# Sheets that contain bismuth with their computed energy above the bulk and band gap

The table below lists the energy above the bulk and band gap of 6 sheets that contain bismuth. All values were calculated with rVV10 in Quantum ESPRESSO.

```
crystal             form  energy above the bulk (J/m²)  band gap (eV)
InGeBiTe4   single layer                         0.457          0.385
GeBi2Te4    single layer                         0.437          0.952
PbBi2Te4    single layer                         0.437          0.962
Ti2PbBiO6       2 layers                         0.420          0.000
GeSnBi4Te8  single layer                         0.413          0.677
GeSnBi4S8   single layer                         0.371          0.703
```

The energy above the bulk spans a range from 0.371 J/m² for GeSnBi4S8 up to 0.457 J/m² for InGeBiTe4, which mark the lowest and highest values in the set. Knowing the band gap of a crystal here tells you little about its energy above the bulk, because the two do not track each other in any clear way.